I ran PBEsol calculations in SIESTA 5.4.2 for 16 crystals of three elements, and the table collects their degree of spin polarisation near the Fermi level and maximum atomic spin moment. Mean atomic masses are not from the calculations but from the formulas.

```
crystal   structure  degree of spin polarisation (%)  max. spin moment of an atom (μB)  mean atomic mass (u)
Mn2TeSe         R3m                               43                             4.550                 79.11
Mn3Zn2O5     I4/mmm                               17                             4.336                 37.56
Fe3Co4Pt       Cmmm                               47                             2.803                 74.79
Fe6CoPt        Amm2                               43                             2.718                 73.64
FeCo2Pt        P2/m                               61                             2.683                 92.20
Fe3CoNi3       Imm2                               64                             2.525                 57.51
MnNiP         P-62m                               64                             2.370                 48.20
AlFe2B2        Cmmm                               13                             1.295                 32.06
SrRuO3         Imma                               11                             0.993                 47.34
TiClF      P6_3/mmc                               50                             0.974                 34.10
Ni2Cu2Ru       C2/m                               22                             0.920                 69.11
BaVS3      P6_3/mmc                               81                             0.759                 56.89
NbMnSi        P-62m                               40                             0.742                 58.64
ZrVN2          Imm2                               16                             0.483                 42.55
Ni6AuHg       P-6m2                               68                             0.443                 93.71
NiBiO3         Imma                               14                             0.331                 63.13
```

I looked for a link between maximum atomic spin moment and mean atomic mass here and did not find a clear one. For the crystals that contain manganese, 4 in all, the maximum atomic spin moment averages 3.000 μB. For the remaining ones it averages 1.411 μB. Of all entries, Mn2TeSe has the largest maximum atomic spin moment, at 4.550 μB, and NiBiO3 has the smallest, at 0.331 μB.